### Outward shift of the neighbours and maximum shift of a host atom of point defects in crystals that contain tungsten

Here we compare 14 point defects in crystals that contain tungsten by their outward shift of the neighbours and maximum shift of a host atom. All values come from calculations with PET-MAD-S 1.6+D3(BJ) in UPET 0.3.1.

| crystal | crystal structure | defect | mean outward shift of neighbours (Å) | max. shift of a host atom (Å) |
|---|---|---|---|---|
| WMo3Se6S2 | P3m1 | Se vacancy (site 4 of 6), cell of 35 atoms | 0.085 | 0.1 |
| WMo3Se2S6 | Pmm2 | S-on-Mo antisite (next to 2 S and 4 Se), cell of 24 atoms | 0.061 | 0.1 |
| WMoS4 | P-6m2 | S-on-Mo antisite, cell of 24 atoms | 0.052 | 0.1 |
| WMoTe2SeS | Cm | Se-on-S antisite (site 1 of 2), cell of 24 atoms | 0.051 | 0.1 |
| W2SeS3 | P3m1 | S vacancy (site 3 of 3), cell of 23 atoms | 0.034 | 0.1 |
| W4SeS7 | Cm | S vacancy (site 3 of 7), cell of 23 atoms | 0.032 | 0.1 |
| WSeS | P-6m2 | Se-on-S antisite, cell of 24 atoms | 0.031 | 0.0 |
| W4Se5S3 | Pm | W vacancy (site 2 of 4), cell of 23 atoms | 0.018 | 0.4 |
| W4MoSe5S5 | Cm | Se-on-S antisite (site 4 of 5), cell of 30 atoms | 0.012 | 0.1 |
| W3MoS8 | P-6m2 | W vacancy (site 2 of 2), cell of 47 atoms | 0.000 | 0.1 |
| WMoSe4 | P-6m2 | W-on-Mo antisite, +0.75% biaxial strain in the (0001) plane, cell of 24 atoms | -0.005 | 0.0 |
| W3MoSe7S | P3m1 | Se vacancy (site 4 of 7), cell of 35 atoms | -0.032 | 0.0 |
| WMo3Se5S3 | P3m1 | S-on-Se antisite (site 5 of 5), cell of 36 atoms | -0.044 | 0.0 |
| W2Se3S | Pmn2_1 | Se vacancy (site 2 of 3), cell of 23 atoms | -0.086 | 0.2 |

In this table, the outward shift of the neighbours and the maximum shift of a host atom show no clear relation. The outward shift of the neighbours ranges from -0.086 Å for the Se vacancy in W2Se3S to 0.085 Å for the Se vacancy in WMo3Se6S2.